Each row is one of 10 crystals that contain germanium. The columns give the formation energy and volume per atom. These are calculated values, obtained with PBEsol in VASP.

| crystal | structure | formation energy (eV/atom) | volume per atom (Å³) |
|---|---|---|---|
| Zr2HfGeO8 | P-4m2 | -2.986 | 10.8 |
| Pd3Pt3Si2Ge | P-6 | -0.699 | 14.5 |
| GeO2 | P4_32_12 | -1.696 | 14.9 |
| WSiGe2O8 | C2 | -1.880 | 16.7 |
| TaNb3In2Ge4Sb2 | I4mm | -0.198 | 18.8 |
| Si2GeS6 | C2 | -0.461 | 21.5 |
| Si3Ge4Pb2C | R3m | 0.484 | 22.4 |
| SiGe2P4 | P2_1/m | 0.194 | 22.4 |
| Si2Ge11Sn3 | Pm | 0.062 | 24.5 |
| Ba2Si3Ge | C222_1 | -0.423 | 25.5 |

Among these crystals, the volume per atom of Ba2Si3Ge is largest, at 25.5 Å³. The volume per atom of Zr2HfGeO8 is smallest, at 10.8 Å³. The table shows a trend. Where the formation energy is higher, the volume per atom is mostly larger. Compare Si3Ge4Pb2C and Ba2Si3Ge. Si3Ge4Pb2C has the higher formation energy, 0.484 eV/atom against -0.423 eV/atom. But its volume per atom is smaller, 22.4 Å³ against 25.5 Å³. This also happens for Pd3Pt3Si2Ge and WSiGe2O8. Pd3Pt3Si2Ge has a higher formation energy than WSiGe2O8 (-0.699 eV/atom vs. -1.880 eV/atom). Its volume per atom is still smaller than that of WSiGe2O8 (14.5 Å³ vs. 16.7 Å³). The 3 crystals that contain oxygen have a mean volume per atom of 14.1 Å³. The others have a mean of 21.4 Å³.